# Results for crystals that contain antimony: mean nearest-neighbour distance, band gap and formation energy

For 8 crystals that contain antimony we compute the mean nearest-neighbour distance, band gap and formation energy with revPBE in VASP 6.6.1. The table gives the values.

| crystal | mean nearest-neighbour distance (Å) | band gap (eV) | formation energy (eV/atom) |
|---|---|---|---|
| AlGaSbAs (P3m1) | 2.5653 | 0.000 | -0.24 |
| SnPbBiSb (R3m) | 3.1904 | 0.000 | 0.14 |
| Al2SbAs (P-4m2) | 2.5743 | 0.716 | -0.31 |
| Sr3LiSbO6 (R-3c) | 2.1888 | 3.082 | -2.25 |
| BaNbSbO6 (P312) | 2.1054 | 2.413 | -2.23 |
| Sr4Sn2BiSbP4 (I4mm) | 2.7160 | 0.000 | -0.69 |
| Ni3Sb (Fm-3m) | 2.5851 | 0.000 | -0.10 |
| BaSb2O6 (P-31m) | 2.1167 | 2.828 | -1.78 |

SnPbBiSb has the largest mean nearest-neighbour distance in the table (3.1904 Å), and BaNbSbO6 has the smallest mean nearest-neighbour distance (2.1054 Å). Crystals with a larger mean nearest-neighbour distance mostly have a smaller band gap. Sr3LiSbO6 departs from this tendency. Its mean nearest-neighbour distance is larger than that of BaNbSbO6 (2.1888 Å against 2.1054 Å), but its band gap is larger (3.082 eV against 2.413 eV).